**Calculated change in volume per atom, distance to the site's neighbours and substitution energy of hafnium-doped crystals**

The following data cover 12 hafnium-doped crystals. Their change in volume per atom, distance to the site's neighbours and substitution energy were calculated with MACE-MPA-0, using MACE.

```
crystal,crystal structure,defect,change in volume (%),mean distance to neighbours (Å),substitution energy (eV)
Ta2Ni3,P4/nmm,"Hf-doped, cell of 40 atoms",0.55,2.66,-0.440
CaB6,Pm-3m,"Hf-doped, cell of 56 atoms",0.05,3.10,2.662
ZrTiCN,R3m,"Hf-doped, cell of 28 atoms",-0.33,2.27,-0.342
ScNbCo2Sb2,R3m,"Hf-doped, cell of 24 atoms",-0.11,2.85,0.408
ZrZnNi4,F-43m,"Hf-doped, cell of 24 atoms",-0.41,2.83,-0.125
NbAs,I4_1md,"Hf-doped, cell of 36 atoms",0.72,2.66,-0.493
ScOs2,P6_3/mmc,"Hf-doped, cell of 36 atoms",0.01,3.09,-0.065
TaNbCo4,F-43m,"Hf-doped, cell of 24 atoms",0.78,2.86,-0.364
Ti3W3C5,Cm,"Hf-doped, cell of 33 atoms",1.29,2.21,0.052
ScNi2,cubic Laves,"Hf-doped, cell of 24 atoms",0.01,2.88,0.029
AcN,wurtzite,"Hf-doped, cell of 36 atoms",-3.83,2.12,-1.450
Sr2TiTaO6,P4/mmm,"Hf-doped, cell of 40 atoms",1.58,2.06,-0.653
```

The distances to the site's neighbours and substitution energies broadly rise together: crystals with a larger distance to the site's neighbours mostly show a higher substitution energy. Hf-doped TaNbCo4 is an exception: its distance to the site's neighbours is larger than that of Hf-doped Ti3W3C5 (2.86 Å against 2.21 Å), yet its substitution energy is lower (-0.364 eV against 0.052 eV). The comparison of Hf-doped ScOs2 with Hf-doped ScNbCo2Sb2 gives a further exception. The distance to the site's neighbours is 3.09 Å for Hf-doped ScOs2 and 2.85 Å for Hf-doped ScNbCo2Sb2, so Hf-doped ScOs2 has the larger distance to the site's neighbours, yet its substitution energy of -0.065 eV is lower than the value of 0.408 eV for Hf-doped ScNbCo2Sb2. Hf-doped CaB6 and Hf-doped ScOs2 have nearly the same distance to the site's neighbours (3.10 Å and 3.09 Å) but clearly different substitution energies (2.662 eV and -0.065 eV). Of the crystals listed, Hf-doped CaB6 has the highest substitution energy (2.662 eV) and Hf-doped AcN the lowest substitution energy (-1.450 eV). Only neutral defects are included, and their energies are stated relative to the pure elements as the source and sink of atoms.